The Fermi velocity, maximum zone-centre phonon frequency without LO shift and density of 12 crystals that contain phosphorus are listed in the table below. All values were calculated at the PBE level with CP2K.

<table>
<tr><th>crystal</th><th>structure</th><th>mean Fermi velocity (×10⁵ m/s)</th><th>max. phonon at Γ, no LO shift (cm⁻¹)</th><th>density (g/cm³)</th></tr>
<tr><td>BSbP2</td><td>P3m1</td><td>3.975</td><td>617.17</td><td>4.0</td></tr>
<tr><td>Hf2PC</td><td>P-3m1</td><td>3.418</td><td>533.01</td><td>11.0</td></tr>
<tr><td>WP</td><td>I4_1md</td><td>4.662</td><td>443.45</td><td>12.2</td></tr>
<tr><td>MoP</td><td>I4_1md</td><td>3.914</td><td>433.88</td><td>7.2</td></tr>
<tr><td>MoP</td><td>WC type</td><td>6.119</td><td>399.17</td><td>7.2</td></tr>
<tr><td>TaP</td><td>WC type</td><td>3.538</td><td>360.69</td><td>11.1</td></tr>
<tr><td>Rh2P</td><td>antifluorite</td><td>8.448</td><td>310.27</td><td>9.1</td></tr>
<tr><td>HfP2</td><td>P6/mmm</td><td>7.503</td><td>271.11</td><td>8.3</td></tr>
<tr><td>ZnPbSbP</td><td>Pmm2</td><td>4.118</td><td>261.66</td><td>6.0</td></tr>
<tr><td>Sb2AsP</td><td>P-4m2</td><td>7.019</td><td>228.62</td><td>4.8</td></tr>
<tr><td>MnPtP</td><td>half-Heusler</td><td>5.350</td><td>217.62</td><td>9.2</td></tr>
<tr><td>Sc2PBr</td><td>P4/mmm</td><td>2.625</td><td>195.23</td><td>4.4</td></tr>
</table>

When the maximum zone-centre phonon frequency without LO shift is compared with the Fermi velocity, no clear pattern emerges.